**Worked example: density and volume per atom of crystals that contain arsenic**

The density and volume per atom of 8 crystals that contain arsenic were calculated with MACE-MPA-0+D3(BJ) in MACE 0.3.16, and the results are collected in the following table. The mean atomic mass is simply obtained from the formula of each crystal, not from the calculations.

| crystal | density (g/cm³) | mean atomic mass (u) | volume per atom (Å³) |
|---|---|---|---|
| B2AsN (P-4m2) | 4.835 | 27.6 | 9.5 |
| Al2GaSbAs2 (Cm) | 4.454 | 65.9 | 24.6 |
| Ga6As5P (Cm) | 5.094 | 68.7 | 22.4 |
| Ga3In3AsP5 (Cm) | 4.607 | 65.3 | 23.5 |
| Sr2Ca2As2O (Cmm2) | 4.036 | 60.2 | 24.8 |
| CaAsTe3 (R-3) | 5.319 | 99.6 | 31.1 |
| GaAs (wurtzite) | 5.234 | 72.3 | 22.9 |
| Al3Ga2InAs2P4 (P1) | 3.853 | 50.7 | 21.9 |

There is a general tendency for the mean atomic mass to be higher in crystals whose density is higher, even if not every pair follows it. B2AsN and Al2GaSbAs2 go against this tendency. B2AsN has the higher density (4.835 g/cm³ against 4.454 g/cm³), yet its mean atomic mass is lower: 27.6 u against 65.9 u. Although the atoms of Al2GaSbAs2 are heavier, it is the less dense of the two, because those atoms take up more room: the volume per atom is 24.6 Å³ for Al2GaSbAs2, against 9.5 Å³ for B2AsN. Since density is mean atomic mass divided by volume per atom, the larger volume outweighs the larger mass.